**Maximum atomic spin moment and gap between filled and empty levels of point defects in crystals that contain oxygen**

For 12 point defects in crystals that contain oxygen, the maximum atomic spin moment and gap between filled and empty levels were calculated with DD-RSH-CAM in the unnamed code, and the results are collected below. Before these calculations, the structures were relaxed with r2SCAN, which is not the method used for the values themselves.

| crystal | crystal structure | defect | max. spin moment of an atom (μB) | gap between filled and empty levels (eV) |
|---|---|---|---|---|
| WO3 | P4/ncc | Fe-doped, cell of 32 atoms | 4.006 | 0.912 |
| Bi2SeO2 | I4/mmm | 10% Ru | 2.626 | 1.018 |
| PbTiO3 | P4mm | V-doped, cell of 40 atoms | 0.828 | 3.919 |
| ZnWO4 | P2/c | Ag-doped, cell of 24 atoms | 0.651 | 3.038 |
| ScHfTaO6 | P4_2nm | Sc vacancy, cell of 35 atoms | 0.553 | 0.000 |
| LiTaO3 | R3c | Se-doped, cell of 40 atoms | 0.414 | 0.000 |
| TiO2 | I4_1/amd | 12.5% H | 0.359 | 0.161 |
| ZnAlNO | Pmc2_1 | As-doped, cell of 32 atoms | 0.346 | 1.840 |
| Sr3V2O8 | R-3m | 8.33% In | 0.302 | 2.397 |
| Al2O3 | C2/m | Pb-doped, cell of 40 atoms | 0.205 | 3.125 |
| SiO2 | C2/c | H-doped, cell of 36 atoms | 0.141 | 5.342 |
| La2MgGeO6 | R-3 | Al-doped, cell of 40 atoms | 0.103 | 0.000 |

The maximum atomic spin moment ranges from 0.103 μB for Al-doped La2MgGeO6 up to 4.006 μB for Fe-doped WO3. Sorting the crystals by gap between filled and empty levels leaves their maximum atomic spin moment without any recognisable pattern.